### Fermi velocity and c-axis Drude plasma energy of crystals that contain ruthenium

The Fermi velocity and c-axis Drude plasma energy shown here for 9 crystals that contain ruthenium were not measured but calculated, with PBE as implemented in VASP.

```
crystal  structure  mean Fermi velocity (×10⁵ m/s)  c-axis Drude plasma energy (eV)
Ni2CuRu      P-6m2                             3.1                             5.50
NiRhRu        P3m1                             3.4                             6.11
NiCuRu        P3m1                             2.9                             5.00
NiIrRu2      P-6m2                             3.7                             5.96
Co2NiRu     P4/mmm                             2.5                             5.45
NbCo2Ru     P4/mmm                             3.2                             5.65
NiPtRu2      P-6m2                             2.9                             4.89
CoCuRu        I4mm                             2.9                             4.26
NiRu2Mo      P-6m2                             2.8                             5.09
```

The c-axis Drude plasma energy and the Fermi velocity tended to rise together: where the c-axis Drude plasma energy was higher, the Fermi velocity was usually higher as well. An exception to this tendency was Co2NiRu: its c-axis Drude plasma energy was higher than that of NiPtRu2 (5.45 eV against 4.89 eV), yet its Fermi velocity was lower (2.5 ×10⁵ m/s against 2.9 ×10⁵ m/s). Separating the 3 crystals that contain copper from the others gave a mean c-axis Drude plasma energy of 4.92 eV for the former and 5.53 eV for the latter. The highest c-axis Drude plasma energy in the table was found for NiRhRu (6.11 eV), the lowest for CoCuRu (4.26 eV).